Crystals that contain oxygen and their calculated maximum atomic spin moment, degree of spin polarisation near the Fermi level and formation energy

The maximum atomic spin moment, degree of spin polarisation near the Fermi level and formation energy of 13 crystals that contain oxygen were calculated with PBE, using GPAW 26.7.0, and are collected in the table. The mean atomic mass follows from the formula alone and was not calculated.

| crystal | max. spin moment of an atom (μB) | degree of spin polarisation (%) | mean atomic mass (u) | formation energy (eV/atom) |
|---|---|---|---|---|
| MnAl3O6 (R3) | 3.603 | 100.00 | 23.19 | -2.5469 |
| Sc2AlRuO6 (R3) | 0.744 | 98.19 | 31.40 | -2.6103 |
| GeFe2O4 (I-42m) | 3.490 | 99.35 | 35.47 | -1.1170 |
| BaSrV2O6 (P-6m2) | 0.286 | 81.53 | 42.28 | -2.5598 |
| NaLaRu2O6 (I-42m) | 1.246 | 32.28 | 46.00 | -1.6704 |
| TaRuO4 (Cmmm) | 0.776 | 50.57 | 57.67 | -1.8780 |
| SrRu2PbO6 (I-42m) | 1.236 | 33.31 | 59.30 | -1.3519 |
| LaRu2BiO6 (R3) | 0.838 | 70.49 | 64.60 | -1.4960 |
| TaRuGePbO6 (F-43m) | 0.775 | 67.55 | 65.78 | -1.4331 |
| Sr2IrS2O2 (Imm2) | 0.162 | 2.10 | 66.23 | -1.4365 |
| MnIrBi2O6 (P4mm) | 3.748 | 24.03 | 76.11 | -0.9507 |
| Ti3Pb3S2O2 (C2) | 0.508 | 0.56 | 86.13 | -0.9760 |
| BaCo2Bi2O (P4/mmm) | 1.402 | 27.95 | 114.86 | -0.2855 |

- The degree of spin polarisation near the Fermi level of MnAl3O6, 100.00 %, is the highest degree of spin polarisation near the Fermi level in the set. At the other end lies Ti3Pb3S2O2, with 0.56 %.
- Crystals with a higher mean atomic mass tend to have a lower degree of spin polarisation near the Fermi level.
- LaRu2BiO6 and NaLaRu2O6 depart from this tendency. LaRu2BiO6 has the higher mean atomic mass (64.60 u against 46.00 u), yet its degree of spin polarisation near the Fermi level (70.49 %) is higher than that of NaLaRu2O6 (32.28 %).
- TaRuGePbO6 and SrRu2PbO6 do not follow the tendency either. The mean atomic mass of TaRuGePbO6 (65.78 u) is higher than that of SrRu2PbO6 (59.30 u), and the degree of spin polarisation near the Fermi level of TaRuGePbO6 (67.55 %) is nevertheless higher than that of SrRu2PbO6 (33.31 %).